Results for films that contain tantalum, mean nearest-neighbour distance and surface energy

Below are mean nearest-neighbour distance and surface energy for 9 films that contain tantalum. Every value comes from SevenNet-0 calculations done in SevenNet 0.13.0.

| crystal | crystal structure | film | mean nearest-neighbour distance (Å) | surface energy (J/m²) |
|---|---|---|---|---|
| ScTaO4(100) | I-4m2 | 3.9 Å | 1.95 | 0.64 |
| Ta4N5(001) | I4/m | 4.3 Å | 2.04 | 1.35 |
| Ta5NbC6(010) | C2/m | 14.3 Å | 2.19 | 2.76 |
| TaN(10-10) | NiAs type | 12.5 Å | 2.19 | 1.43 |
| ScTaMnCo(110) | P4mm | 8.6 Å | 2.56 | 1.70 |
| TaSi2(0001) | P6_422 | 11.0 Å | 2.57 | 1.57 |
| TaNb4Ru5(100) | C2/m | 6.6 Å | 2.58 | 1.66 |
| TaV(100) | P2_1/m | 5.5 Å | 2.60 | 3.06 |
| TaNb3Mo2(11-20) | P-3m1 | 6.8 Å | 2.71 | 2.60 |

- Range of mean nearest-neighbour distance: from 1.95 Å for ScTaO4(100) up to 2.71 Å for TaNb3Mo2(11-20).
- Crystals with a higher surface energy tend to have a larger mean nearest-neighbour distance as well, though not in every case.
- An exception is Ta5NbC6(010) against TaNb4Ru5(100). Its surface energy is higher (2.76 J/m² against 1.66 J/m²), yet its mean nearest-neighbour distance is smaller (2.19 Å against 2.58 Å).